## Results for films that contain oxygen: surface energy, band gap, electron affinity and ionisation energy

For this part of the work we calculated the surface energy, band gap, electron affinity and ionisation energy of 10 films that contain oxygen, using PBEsol as implemented in GPAW, and the results are collected in the table below.

```json
[
  {"crystal": "Sr2Ca2Bi2O(100)", "crystal structure": "Imm2", "film": "9.6 Å", "surface energy (J/m²)": 0.72, "band gap (eV)": 0.275, "electron affinity (eV)": 2.702, "ionisation energy (eV)": 2.98},
  {"crystal": "AlBiO3(11-20)", "crystal structure": "R3c", "film": "8.0 Å", "surface energy (J/m²)": 1.31, "band gap (eV)": 2.092, "electron affinity (eV)": 3.655, "ionisation energy (eV)": 5.75},
  {"crystal": "MgTiO3(11-20)", "crystal structure": "R-3", "film": "10.1 Å", "surface energy (J/m²)": 1.42, "band gap (eV)": 2.958, "electron affinity (eV)": 3.937, "ionisation energy (eV)": 6.90},
  {"crystal": "Mg4ZnO5(100)", "crystal structure": "C2/m", "film": "17.2 Å", "surface energy (J/m²)": 3.12, "band gap (eV)": 0.270, "electron affinity (eV)": 4.050, "ionisation energy (eV)": 4.32},
  {"crystal": "PbGeO3(001)", "crystal structure": "C2/m", "film": "13.4 Å", "surface energy (J/m²)": 0.37, "band gap (eV)": 1.328, "electron affinity (eV)": 4.140, "ionisation energy (eV)": 5.47},
  {"crystal": "TiO2(010)", "crystal structure": "Pnma", "film": "5.6 Å", "surface energy (J/m²)": 0.32, "band gap (eV)": 3.494, "electron affinity (eV)": 4.363, "ionisation energy (eV)": 7.86},
  {"crystal": "PbSbAsO6(11-20)", "crystal structure": "P312", "film": "10.3 Å", "surface energy (J/m²)": 0.86, "band gap (eV)": 2.488, "electron affinity (eV)": 4.683, "ionisation energy (eV)": 7.17},
  {"crystal": "Al2Ge2O7(001)", "crystal structure": "C2/c", "film": "9.1 Å", "surface energy (J/m²)": 1.14, "band gap (eV)": 3.270, "electron affinity (eV)": 4.700, "ionisation energy (eV)": 7.97},
  {"crystal": "SiGeO4(010)", "crystal structure": "P2_1/c", "film": "6.5 Å", "surface energy (J/m²)": 1.16, "band gap (eV)": 3.057, "electron affinity (eV)": 5.460, "ionisation energy (eV)": 8.52},
  {"crystal": "GeO2(10-11)", "crystal structure": "P3_121", "film": "10.3 Å", "surface energy (J/m²)": 1.30, "band gap (eV)": 0.830, "electron affinity (eV)": 6.784, "ionisation energy (eV)": 7.61}
]
```

The largest electron affinity in the table belongs to GeO2(10-11) (6.784 eV), and the smallest to Sr2Ca2Bi2O(100) (2.702 eV). In most cases, the crystals whose electron affinity is larger are also those whose ionisation energy is higher. Against this trend, Mg4ZnO5(100) combines a larger electron affinity than AlBiO3(11-20) (4.050 eV versus 3.655 eV) with an ionisation energy that is lower (4.32 eV versus 5.75 eV). The comparison of PbGeO3(001) with MgTiO3(11-20) also runs against the trend, since PbGeO3(001) reaches a larger electron affinity (4.140 eV versus 3.937 eV) but its ionisation energy (5.47 eV) is lower than that of MgTiO3(11-20) (6.90 eV). For the rest of the table the mean electron affinity is 3.898 eV, whereas for the 4 crystals that contain germanium it is 5.271 eV.